## A survey of volume per atom, minimum direct gap and effective electron mass in crystals of three elements

Calculations with PBEsol in GPAW supplied the volume per atom, minimum direct gap and effective electron mass for the 7 crystals of three elements listed here.

| crystal | structure | volume per atom (Å³) | minimum direct gap (eV) | electron mass (mₑ) |
|---|---|---|---|---|
| CsLaTe2 | R-3m | 41.669 | 1.93 | 0.504 |
| CsInCl4 | P4_2/nmc | 37.254 | 3.74 | 0.590 |
| K4CdP2 | R-3m | 34.937 | 0.98 | 0.267 |
| AlGa3Sb4 | P-43m | 28.678 | 0.34 | 0.024 |
| Sn2Sb2O7 | P2_1/c | 18.766 | 1.93 | 1.378 |
| LuAuO2 | P6_3/mmc | 15.514 | 2.51 | 0.580 |
| Ta2Cd2O7 | Fd-3m | 12.720 | 2.42 | 0.308 |

Of all the entries, CsLaTe2 shows the largest volume per atom and Ta2Cd2O7 the smallest: 41.669 Å³ against 12.720 Å³. In this table, the volume per atom and the minimum direct gap show no clear relation to each other. A mean volume per atom of 15.667 Å³ is found for the 3 entries that contain oxygen, compared with 35.634 Å³ for the rest.